For 10 crystals that contain nitrogen, we calculated the minimum optical phonon frequency, elastic constant C11 and bulk modulus with PBE, using the unnamed plane-wave code, and collect the results here.

\begin{tabular}{lrrr}
\hline
crystal & min. optical phonon at Γ (cm⁻¹) & C11 (GPa) & bulk modulus (GPa) \\
\hline
VN (WC type) & 543 & 623 & 332.46 \\
Lu2Sc6CN (Fm-3m) & 59 & 108 & 77.44 \\
Sc4GaN5 (I4/mmm) & -69 & 401 & 196.00 \\
ScAlGa2N4 (P-42m) & 180 & 227 & 164.33 \\
Hf3TiC2N2 (P4mm) & 107 & 488 & 245.28 \\
Sc3Ga5N8 (P3m1) & 46 & 261 & 152.41 \\
Nb2WCN2 (P3m1) & 149 & 589 & 329.23 \\
Ge3Sn3N8 (P-6) & -74 & 163 & 101.44 \\
YSc2GaN4 (R3m) & 82 & 342 & 184.13 \\
Zr3Hf2N5 (R-3m) & 91 & 449 & 254.28 \\
\hline
\end{tabular}

Looking across the table, bulk modulus and minimum optical phonon frequency mostly move together, a higher bulk modulus usually meaning a higher minimum optical phonon frequency. Zr3Hf2N5 runs against this trend: its bulk modulus is higher than that of ScAlGa2N4 (254.28 GPa against 164.33 GPa), yet its minimum optical phonon frequency, at 91 cm⁻¹, is lower than the 180 cm⁻¹ of ScAlGa2N4. Sc4GaN5 is another exception: its bulk modulus of 196.00 GPa is higher than the 77.44 GPa of Lu2Sc6CN, yet its minimum optical phonon frequency of −69 cm⁻¹ is lower than the 59 cm⁻¹ of Lu2Sc6CN. Where the table lists a negative phonon frequency, read it as imaginary. The structure is then not stable in this form.